**Data set: longitudinal speed of sound, density and Fermi velocity of crystals that contain aluminium**

The table below gives calculated longitudinal speed of sound, density and Fermi velocity for 6 crystals that contain aluminium, obtained with PBE+D3(BJ) as implemented in CP2K 2026.2. Please note that the mean atomic mass is fixed by the formula alone and is not one of the calculated quantities.

```json
[
  {"crystal": "AlP (rock salt)", "mean atomic mass (u)": 28.98, "longitudinal speed of sound (km/s)": 7.8, "density (g/cm³)": 3.1, "mean Fermi velocity (×10⁵ m/s)": 6.460},
  {"crystal": "AlAs (NiAs type)", "mean atomic mass (u)": 50.95, "longitudinal speed of sound (km/s)": 5.5, "density (g/cm³)": 4.7, "mean Fermi velocity (×10⁵ m/s)": 6.744},
  {"crystal": "AlBSbAs (R3m)", "mean atomic mass (u)": 58.62, "longitudinal speed of sound (km/s)": 5.7, "density (g/cm³)": 4.6, "mean Fermi velocity (×10⁵ m/s)": 4.076},
  {"crystal": "LiAlAg2 (Heusler)", "mean atomic mass (u)": 62.42, "longitudinal speed of sound (km/s)": 4.5, "density (g/cm³)": 6.9, "mean Fermi velocity (×10⁵ m/s)": 12.380},
  {"crystal": "BaAlSi (P-6m2)", "mean atomic mass (u)": 64.13, "longitudinal speed of sound (km/s)": 5.2, "density (g/cm³)": 3.9, "mean Fermi velocity (×10⁵ m/s)": 4.853},
  {"crystal": "BaAlGe (P-6m2)", "mean atomic mass (u)": 78.98, "longitudinal speed of sound (km/s)": 4.5, "density (g/cm³)": 4.6, "mean Fermi velocity (×10⁵ m/s)": 4.891}
]
```

As a rule, though not without exception, a higher mean atomic mass is accompanied by a lower longitudinal speed of sound in this set. AlBSbAs and AlAs go against this tendency. The mean atomic mass of AlBSbAs is higher (58.62 u compared with 50.95 u), but its longitudinal speed of sound, at 5.7 km/s, is higher than the 5.5 km/s of AlAs.